For this exercise I calculated the maximum atomic spin moments of 13 crystals that contain selenium with LDA, running FLEUR, and collected the results in the table below. All calculations start from structures relaxed with another method, PBE. The mean atomic mass in the table is not a result of the calculations. It follows from the formula alone.

| crystal | structure | max. spin moment of an atom (μB) | mean atomic mass (u) |
|---|---|---|---|
| HfV2MoSe8 | Cmmm | 0.36 | 84.0 |
| HfVSe4 | P4/mmm | 1.88 | 90.9 |
| Fe2SeS | P2_1/m | 2.34 | 55.7 |
| LiErSe2 | R-3m | 2.62 | 83.0 |
| KCrSe2 | R-3m | 2.92 | 62.3 |
| MnCrSe2 | Imm2 | 3.75 | 66.2 |
| Mn4TeSe3 | Pmm2 | 3.89 | 73.0 |
| MnSe | NiAs type | 3.96 | 67.0 |
| MgMn2Se3 | Cmcm | 4.03 | 61.8 |
| MnSe | rock salt | 4.10 | 67.0 |
| Mn2TeSe | P-4m2 | 4.25 | 79.1 |
| SrEuSe2 | P4/mmm | 6.78 | 99.4 |
| LaGdSeO2 | P3m1 | 6.88 | 81.4 |

No crystal in the table has a maximum atomic spin moment above that of LaGdSeO2 (6.88 μB) or below that of HfV2MoSe8 (0.36 μB). I find no clear connection between maximum atomic spin moment and mean atomic mass among these crystals.